This table holds calculated outward shift of the neighbours and maximum shift of a host atom for 8 point defects in crystals that contain gallium. I ran the calculations in UPET at the PET-OMat-S level.

| crystal | crystal structure | defect | mean outward shift of neighbours (Å) | max. shift of a host atom (Å) |
|---|---|---|---|---|
| GaInN2 | P3m1 | In vacancy (site 2 of 2), cell of 31 atoms | 0.155 | 0.17 |
| Al5GaP6 | P3m1 | Al-on-P antisite (site 5 of 6), cell of 36 atoms | 0.140 | 0.23 |
| AlGaAsP | Pmm2 | Al-on-P antisite, cell of 32 atoms | 0.137 | 0.20 |
| AlGa2As3 | P3m1 | As-on-Ga antisite (site 2 of 2), +3% biaxial strain in the (0001) plane, cell of 24 atoms | 0.098 | 0.12 |
| GaIn2SbAs2 | P-3m1 | Sb vacancy, −0.8% biaxial strain in the (0001) plane, cell of 23 atoms | 0.071 | 0.57 |
| SrGa2Au2 | P4/nmm | Ga vacancy (5-fold site), cell of 29 atoms | −0.154 | 0.27 |
| GaAlAs2 | Cm | As vacancy (site 2 of 4), cell of 31 atoms | −0.157 | 0.52 |
| GaSe | – | Se vacancy, sheet, cell of 35 atoms | −0.254 | 0.29 |

I find that a larger maximum shift of a host atom usually goes with a smaller outward shift of the neighbours here. One deviation concerns the Al-on-P antisite in Al5GaP6 and the As-on-Ga antisite in AlGa2As3: with 0.23 Å against 0.12 Å, the Al-on-P antisite in Al5GaP6 has the larger maximum shift of a host atom, yet its outward shift of the neighbours, 0.140 Å, is larger than the 0.098 Å of the As-on-Ga antisite in AlGa2As3. Of the crystals listed, the Sb vacancy in GaIn2SbAs2 has the largest maximum shift of a host atom (0.57 Å) and the As-on-Ga antisite in AlGa2As3 the smallest maximum shift of a host atom (0.12 Å).